So what's in the table: 8 point defects in crystals that contain tin, with substitution energy, distance to the site's neighbours and change in volume per atom for each, worked out using SevenNet-0+D3(BJ) in SevenNet.

```
crystal     crystal structure                      defect  substitution energy (eV)  mean distance to neighbours (Å)  change in volume (%)
SiSn                 wurtzite  Co-doped, cell of 36 atoms                       1.8                           2.4591                  -0.8
HfSn3SeS7                 R3m  Sb-doped, cell of 48 atoms                       0.8                           2.6073                   0.0
TiSnSe4                  P3m1  Sb-doped, cell of 24 atoms                       0.6                           2.7127                  -0.4
TiSn2Se3S3               P3m1  Ga-doped, cell of 36 atoms                       0.0                           2.5511                  -0.6
Sn3N4                    P31c  Ge-doped, cell of 28 atoms                      -0.6                           1.8745                  -2.3
SnSeS                      Cm  Al-doped, cell of 24 atoms                      -0.9                           2.5035                  -2.0
TiSnS4                   P3m1   V-doped, cell of 24 atoms                      -1.3                           2.3736                  -3.2
HfSnSe2S2                P3m1   F-doped, cell of 24 atoms                      -1.7                           2.2942                  -3.6
```

The range of substitution energy runs from -1.7 eV for F-doped HfSnSe2S2 up to 1.8 eV for Co-doped SiSn. Roughly speaking, crystals with a higher substitution energy tend to have a larger change in volume per atom too. Co-doped SiSn and Sb-doped TiSnSe4 don't follow the trend. The substitution energy of Co-doped SiSn is 1.8 eV, that of Sb-doped TiSnSe4 0.6 eV, yet Co-doped SiSn has the smaller change in volume per atom: -0.8 % against -0.4 %. If you split off the 5 crystals that contain sulfur, their average substitution energy is -0.6 eV, compared with 0.6 eV for the others. A note on the defects: they are neutral, and the energies assume atoms are exchanged with the pure elements.